Results for films that contain magnesium: surface energy, mean nearest-neighbour distance and work function

Using VASP 6.6.1 at the PBE level, we obtain the surface energy, mean nearest-neighbour distance and work function of 14 films that contain magnesium, listed in the table.

\begin{tabular}{lrrrrr}
\hline
crystal & crystal structure & film & surface energy (J/m²) & mean nearest-neighbour distance (Å) & work function (eV) \\
\hline
MgZnO2(010) & Cmmm & 11.8 Å & 3.047 & 1.934 & 5.063 \\
Mg2SiSnN4(100) & I-4 & 11.8 Å & 2.768 & 1.877 & 5.327 \\
MgNiO2(11-20) & R-3m & 6.0 Å & 1.823 & 2.010 & 4.152 \\
MgAl2(100) & Cmcm & 4.2 Å & 0.840 & 2.879 & 3.906 \\
Mg4SiGe(11-20) & R-3m & 6.8 Å & 0.833 & 2.727 & 4.101 \\
MgSiP2(10-10) & R-3m & 7.1 Å & 0.777 & 2.385 & 4.688 \\
LaMgHg2(110) & Heusler & 7.9 Å & 0.734 & 3.153 & 3.466 \\
Mg5Cd(010) & C2/m & 9.5 Å & 0.730 & 3.075 & 3.502 \\
Mg4CdAg5(110) & P4/mmm & 4.8 Å & 0.728 & 2.840 & 3.833 \\
Mg2Zn(001) & C2/c & 5.0 Å & 0.595 & 2.938 & 3.773 \\
Mg3Cd(0001) & P6\_3/mmc & 7.6 Å & 0.533 & 3.141 & 3.878 \\
CaMg(11-20) & R-3m & 11.1 Å & 0.479 & 3.374 & 2.749 \\
BaSrMg2(010) & Cm & 8.1 Å & 0.471 & 3.291 & 2.692 \\
MgHg2(110) & I4/mmm & 8.3 Å & 0.284 & 2.980 & 4.014 \\
\hline
\end{tabular}

The largest value of the surface energy belongs to MgZnO2(010) (3.047 J/m²) and the smallest to MgHg2(110) (0.284 J/m²). Sorting by mean nearest-neighbour distance, we find that the surface energy mostly falls as the mean nearest-neighbour distance rises. LaMgHg2(110) departs from this tendency. Its mean nearest-neighbour distance is larger than that of Mg2Zn(001) (3.153 Å against 2.938 Å), but its surface energy is higher (0.734 J/m² against 0.595 J/m²).